**Computed substitution energy and change in volume per atom for arsenic-doped crystals**

Here we collect the substitution energy and change in volume per atom of 16 arsenic-doped crystals. Every value was calculated with PBEsol, using VASP 6.6.1.

| crystal | crystal structure | defect | substitution energy (eV) | change in volume (%) |
|---|---|---|---|---|
| Cs3Sb2Cl9 | P321 | As-doped, cell of 28 atoms | 0.6 | -2.307 |
| Hg2TeS | R3m | As-doped, cell of 28 atoms | 0.7 | -1.891 |
| MgZnTe2 | P-4m2 | As-doped, cell of 32 atoms | 1.6 | -1.500 |
| Cu3SbSe4 | I-42m | As-doped, cell of 32 atoms | 0.3 | -1.298 |
| MgTe | Imm2 | As-doped, +0.5% biaxial strain in the (110) plane, cell of 32 atoms | 2.1 | -1.295 |
| SnSb | rock salt | As-doped, cell of 32 atoms | 0.3 | -0.744 |
| Pd6SiGe2 | P-6 | As-doped, cell of 27 atoms | 0.4 | 0.056 |
| CaSe | rock salt | As-doped, cell of 32 atoms | 3.0 | 0.188 |
| Cd4TeS3 | P3m1 | As-doped, cell of 32 atoms | 1.7 | 0.259 |
| Si3C | P3m1 | As-doped, cell of 36 atoms | 0.8 | 0.415 |
| Al2Fe3Si3 | P-1 | As-doped, cell of 32 atoms | 1.2 | 0.986 |
| Zn3SeS2 | C222_1 | As-doped, cell of 24 atoms | 2.3 | 1.073 |
| CoNi3Si2 | Pmc2_1 | As-doped, cell of 24 atoms | 1.2 | 1.313 |
| MgCd2S3 | P3m1 | As-doped, cell of 24 atoms | 3.1 | 1.547 |
| AlGa5N6 | R3 | As-doped, cell of 48 atoms | 3.4 | 3.165 |
| C | P6_3/mmc | As-doped, cell of 48 atoms | 9.4 | 3.781 |

A higher substitution energy mostly goes with a larger change in volume per atom here, although the trend is not strict. Not all crystals follow this pattern. The substitution energy is higher for As-doped MgTe (2.1 eV) than for As-doped Si3C (0.8 eV), whereas the change in volume per atom of As-doped MgTe (-1.295 %) is smaller than that of As-doped Si3C (0.415 %). As-doped CaSe is a further exception. Its substitution energy is higher than that of As-doped CoNi3Si2 (3.0 eV against 1.2 eV), yet its change in volume per atom is smaller than that of As-doped CoNi3Si2 (0.188 % against 1.313 %). Of all the crystals in the table, As-doped C has the largest change in volume per atom at 3.781 %, while As-doped Cs3Sb2Cl9 has the smallest change in volume per atom at -2.307 %. On average, the change in volume per atom is -1.450 % for the 3 crystals that contain antimony and 0.623 % for the rest.